## Formation energy, minimum direct gap and volume per atom of crystals of two elements

The table lists the formation energy, minimum direct gap and volume per atom of 12 crystals of two elements, calculated with r2SCAN in VASP.

```
crystal  structure  formation energy (eV/atom)  minimum direct gap (eV)  volume per atom (Å³)
GeO2          Pbca                       -1.80                     2.83                   9.7
Mg2C3         C2/m                        0.03                     2.64                  10.8
Si5Ge         P2/m                        0.01                     0.89                  20.5
SiGe9         Imm2                        0.00                     0.66                  22.5
Si3Sn          R3m                        0.14                     0.65                  23.5
SiO2         I-42d                       -3.05                     6.53                  15.0
ZnP4      P4_12_12                       -0.15                     1.23                  18.2
LiF      CsCl type                       -2.91                    10.01                   7.9
ZrO2          Pbca                       -3.74                     4.35                  13.4
InI       P6_3/mmc                       -0.55                     2.38                  53.1
SiC           Iba2                        0.42                     2.18                  10.1
CN            Pnnm                        0.30                     4.94                   6.2
```

In most pairs of crystals, the one with the larger minimum direct gap has the smaller volume per atom. SiO2 breaks the pattern relative to GeO2. Its minimum direct gap is larger (6.53 eV against 2.83 eV), and still its volume per atom is larger (15.0 Å³ against 9.7 Å³).

The tendency fails again for InI against Si5Ge. With 2.38 eV, InI has a larger minimum direct gap than Si5Ge with 0.89 eV, while its volume per atom, 53.1 Å³, is larger than the 20.5 Å³ of Si5Ge. Crystals that contain carbon (3 of them) reach a mean volume per atom of 9.0 Å³, against 20.4 Å³ for the rest.